**Calculated density of states near the Fermi level, distance to the site's neighbours and substitution energy of lead-doped crystals that contain tin**

Table below has 6 lead-doped crystals that contain tin. Columns: density of states near the Fermi level, distance to the site's neighbours and substitution energy. All values calculated with HSE06 in the unnamed code.

```json
[
  {"crystal": "Ti5Sn3", "crystal structure": "P6_3/mcm", "defect": "Pb-doped, cell of 32 atoms", "DOS within 0.4 eV of the Fermi level (states/eV per atom)": 0.51, "mean distance to neighbours (Å)": 2.9381, "substitution energy (eV)": 0.844},
  {"crystal": "Pd9Sn2Bi", "crystal structure": "P4/mmm", "defect": "Pb-doped, cell of 24 atoms", "DOS within 0.4 eV of the Fermi level (states/eV per atom)": 0.27, "mean distance to neighbours (Å)": 2.8630, "substitution energy (eV)": 0.789},
  {"crystal": "CuSn2Sb3", "crystal structure": "Cc", "defect": "Pb-doped, cell of 36 atoms", "DOS within 0.4 eV of the Fermi level (states/eV per atom)": 0.07, "mean distance to neighbours (Å)": 2.9161, "substitution energy (eV)": 0.352},
  {"crystal": "InNi3Sn2", "crystal structure": "P6/mmm", "defect": "Pb-doped, cell of 36 atoms", "DOS within 0.4 eV of the Fermi level (states/eV per atom)": 0.28, "mean distance to neighbours (Å)": 2.6610, "substitution energy (eV)": 0.726},
  {"crystal": "Mo3Sn", "crystal structure": "Pm-3n", "defect": "Pb-doped, cell of 32 atoms", "DOS within 0.4 eV of the Fermi level (states/eV per atom)": 0.46, "mean distance to neighbours (Å)": 2.8587, "substitution energy (eV)": 1.512},
  {"crystal": "PtSn2", "crystal structure": "fluorite", "defect": "Pb-doped, cell of 24 atoms", "DOS within 0.4 eV of the Fermi level (states/eV per atom)": 0.29, "mean distance to neighbours (Å)": 2.8919, "substitution energy (eV)": 0.406}
]
```

The substitution energy of Pb-doped Mo3Sn is the highest here, 1.512 eV. That of Pb-doped CuSn2Sb3 is the lowest, 0.352 eV. Trend: higher density of states near the Fermi level, higher substitution energy. It holds for most rows, not all. Pb-doped PtSn2 is an exception with respect to Pb-doped Pd9Sn2Bi. Its density of states near the Fermi level is higher (0.29 states/eV per atom against 0.27 states/eV per atom), but its substitution energy is lower (0.406 eV against 0.789 eV). Defect energies are for atoms exchanged with the pure elements. The defects carry no charge.